Calculations with PBE in Quantum ESPRESSO yielded the Fermi velocity and formation energy of 13 crystals that contain vanadium, which are listed below. The mean atomic mass is not a calculated quantity but follows directly from the chemical formula.

```
crystal  structure  mean Fermi velocity (×10⁵ m/s)  mean atomic mass (u)  formation energy (eV/atom)
TaVP2         Imm2                             2.6                 73.46                       -0.88
VP       NiAs type                             2.3                 40.96                       -0.85
VWCN          P3m1                             2.7                 65.20                       -0.57
VPt2          Immm                             4.5                147.03                       -0.56
ZrVC2       P4/mmm                             3.9                 41.55                       -0.50
VB       rock salt                             4.2                 30.88                       -0.43
ZrVSi2        Cmmm                             3.9                 49.58                       -0.36
TiVMnCo       P4mm                             2.2                 53.17                       -0.28
TaVSi2        Cmmm                             5.1                 72.02                       -0.24
VCdN2         R-3m                             2.0                 47.84                       -0.08
VAlC2         R-3m                             5.1                 25.49                       -0.02
TiV           Cmmm                             3.0                 49.40                        0.12
ScZrTaV       Pmm2                             3.0                 92.02                        0.26
```

We find no systematic dependence of the Fermi velocity on the formation energy among these crystals. The formation energy of VWCN (-0.57 eV/atom) is close to that of VPt2 (-0.56 eV/atom), whereas the Fermi velocity is clearly different, 2.7 ×10⁵ m/s against 4.5 ×10⁵ m/s. The highest formation energy in the table is that of ScZrTaV, at 0.26 eV/atom, whereas TaVP2, at -0.88 eV/atom, has the lowest.